We calculated the band gap and formation energy of 12 crystals of space group P-42m with PBE, using CP2K 2026.2. The values are collected below. The mean atomic mass is not a calculated result. It follows from the formula.

| crystal | band gap (eV) | mean atomic mass (u) | formation energy (eV/atom) |
|---|---|---|---|
| Li2NbAgS4 | 2.138 | 42.86 | -0.94 |
| Hf2TiGeO8 | 2.822 | 50.46 | -2.92 |
| Al5In3Au4 | 0.000 | 105.60 | -0.34 |
| Si2Ge5C | 0.000 | 53.92 | 0.33 |
| Al5Au4Sn3 | 0.000 | 106.58 | -0.28 |
| Zn3Al5Au4 | 0.000 | 93.24 | -0.34 |
| MgZn5Sb4 | 0.000 | 83.82 | 0.08 |
| Zr2HfTiO8 | 3.334 | 44.73 | -3.35 |
| MgZn5As4 | 0.000 | 65.09 | -0.05 |
| Al5Ga3Au4 | 0.000 | 94.33 | -0.38 |
| MgZn5P4 | 0.000 | 47.51 | -0.08 |
| MgZn5Bi4 | 0.000 | 118.71 | 0.20 |

Of all entries, Si2Ge5C reaches the highest formation energy with 0.33 eV/atom, while Zr2HfTiO8 stays at -3.35 eV/atom, the lowest value listed. Sorting by band gap roughly reverses the order by formation energy: a larger band gap mostly goes with a lower formation energy. Going down the group, the formation energy rises at each step: MgZn5P4 -0.08 eV/atom, MgZn5As4 -0.05 eV/atom, MgZn5Sb4 0.08 eV/atom, MgZn5Bi4 0.20 eV/atom.